# Values of density of states near the Fermi level and work function across films that contain silicon

The table below holds the density of states near the Fermi level and work function of 8 films that contain silicon, obtained from vdW-DF calculations performed in SIESTA. All structures had been relaxed with PBE prior to these calculations.

| crystal | crystal structure | film | DOS within 0.2 eV of the Fermi level (states/eV per atom) | work function (eV) |
|---|---|---|---|---|
| MoSiC2(11-20) | P3m1 | 7.8 Å | 0.53 | 4.592 |
| Ta2VSi6(001) | C222 | 19.6 Å | 0.63 | 3.948 |
| CoSi2(111) | fluorite | 9.3 Å | 0.68 | 5.151 |
| PdPtSi2(010) | Pmc2_1 | 12.2 Å | 0.47 | 4.638 |
| TiPdSi2(100) | Pmn2_1 | 7.8 Å | 0.55 | 4.441 |
| ZrHfSi2(100) | P2_1/m | 10.6 Å | 0.51 | 3.438 |
| CoIrSi4(101) | P4/mmm | 9.6 Å | 0.52 | 5.034 |
| Co2NiSiGe(11-20) | P-6m2 | 3.8 Å | 1.01 | 4.423 |

With 5.151 eV, CoSi2(111) shows the largest work function. ZrHfSi2(100) shows the smallest, with 3.438 eV. Knowing the density of states near the Fermi level of a crystal in this table says little about its work function. With similar densities of states near the Fermi level of 0.51 states/eV per atom and 0.52 states/eV per atom, ZrHfSi2(100) and CoIrSi4(101) still differ markedly in work function: 3.438 eV against 5.034 eV.